### Computed mean nearest-neighbour distance, surface energy, ionisation energy and band gap for films that contain thallium

The table lists the mean nearest-neighbour distance, surface energy, ionisation energy and band gap of 10 films that contain thallium, calculated with PBE in Quantum ESPRESSO.

```
crystal         crystal structure    film  mean nearest-neighbour distance (Å)  surface energy (J/m²)  ionisation energy (eV)  band gap (eV)
VTlC2(11-20)                  R3m   5.2 Å                                1.963                   1.18                     4.5            0.2
AlGaTlP3(010)                Imm2   6.0 Å                                2.424                   0.69                     5.2            0.4
ScTlS2(11-20)            P6_3/mmc   5.7 Å                                2.608                   0.55                     4.4            1.4
Cs2TlFeF6(110)              Fm-3m   6.6 Å                                2.223                   0.16                     5.4            1.7
TlBi(110)             zinc blende   5.0 Å                                2.998                   0.15                     4.3            0.4
TaTlS3(010)                  Pnma   7.1 Å                                2.418                   0.10                     6.0            2.1
CsTlICl(110)                 P4mm   3.5 Å                                3.181                   0.09                     4.9            2.9
CsTlI2(10-10)               P-3m1   9.0 Å                                3.498                   0.08                     5.5            3.0
TlCl(001)               rock salt  13.1 Å                                3.038                   0.06                     5.6            3.0
TlBr(001)               rock salt   6.8 Å                                3.128                   0.05                     5.5            3.0
```

- The mean band gap was 2.5 eV for the 3 crystals that contain caesium, against 1.5 eV for the rest.
- Crystals with a larger band gap mostly had a lower surface energy.
- ScTlS2(11-20) and TlBi(110) went against this. ScTlS2(11-20) had the larger band gap, 1.4 eV against 0.4 eV, but its surface energy, 0.55 J/m², was higher than the 0.15 J/m² of TlBi(110).